### Calculated change in volume per atom and distance to the site's neighbours for point defects in crystals that contain silicon

The table below lists the change in volume per atom and distance to the site's neighbours of 8 point defects in crystals that contain silicon, all calculated with AM05 in SIESTA 5.4.2.

```
crystal    crystal structure                                            defect  change in volume (%)  mean distance to neighbours (Å)
Si3N4                  Fd-3m                                          16.7% Sb                  11.5                            2.001
SiGe3O8                 P2/m                                           12.5% F                   8.0                            2.244
Y5Si3               P6_3/mcm                                          16.7% Bi                   3.0                            3.263
SiO2                   I-4m2                                            10% Bi                   0.8                            2.144
SiSn                    P3m1                        Sb-doped, cell of 24 atoms                   0.4                            2.651
SiGeO4                  Cmmm  25% Ga, −2.25% biaxial strain in the (001) plane                   0.4                            1.915
SiGe5Sn2                P3m1                                              5% P                  -0.3                            2.564
Si3Ge5Sn2               Imm2                                             20% P                  -3.6                            2.327
```

No consistent trend links the change in volume per atom to the distance to the site's neighbours in these data. The largest change in volume per atom in the table belongs to Si3N4 with 16.7% Sb, at 11.5 %, while Si3Ge5Sn2 with 20% P has the smallest, at -3.6 %.